### Computed work function, mean nearest-neighbour distance, density of states near the Fermi level and surface energy for a set of films that contain manganese

The table below lists the work function, mean nearest-neighbour distance, density of states near the Fermi level and surface energy of 8 films that contain manganese, all calculated with PBEsol in VASP.

| crystal | crystal structure | film | work function (eV) | mean nearest-neighbour distance (Å) | DOS within 0.2 eV of the Fermi level (states/eV per atom) | surface energy (J/m²) |
|---|---|---|---|---|---|---|
| KMnFeAs2(110) | Cmme | 4.9 Å | 3.74 | 2.447 | 0.663 | 1.04 |
| CaMn2P2(11-20) | P-3m1 | 3.7 Å | 3.79 | 2.344 | 0.582 | 1.36 |
| Mn2ZnAl(110) | P4/mmm | 3.8 Å | 4.43 | 2.563 | 1.050 | 2.03 |
| MnInNi2(110) | Heusler | 4.2 Å | 4.47 | 2.467 | 0.695 | 1.53 |
| Mn3Sn(0001) | P6_3/mmc | 4.2 Å | 4.52 | 2.529 | 1.385 | 1.83 |
| MnCo2Sb(110) | Heusler | 6.3 Å | 4.59 | 2.463 | 0.747 | 1.63 |
| MnCoSn2(110) | Heusler | 4.4 Å | 4.59 | 2.705 | 0.884 | 0.55 |
| Mn3Ge(0001) | P6_3/mmc | 8.2 Å | 4.70 | 2.463 | 1.488 | 2.24 |

As a rule, though not without exceptions, the crystals whose work function is larger also have a higher density of states near the Fermi level. Not every pair follows this pattern. Compare MnCo2Sb(110) and Mn2ZnAl(110): MnCo2Sb(110) has the larger work function, 4.59 eV to 4.43 eV, and still its density of states near the Fermi level, 0.747 states/eV per atom, is lower than the 1.050 states/eV per atom of Mn2ZnAl(110). At one end of the range is Mn3Ge(0001), whose work function is largest in the table at 4.70 eV, and at the other end is KMnFeAs2(110), whose work function is smallest, at 3.74 eV.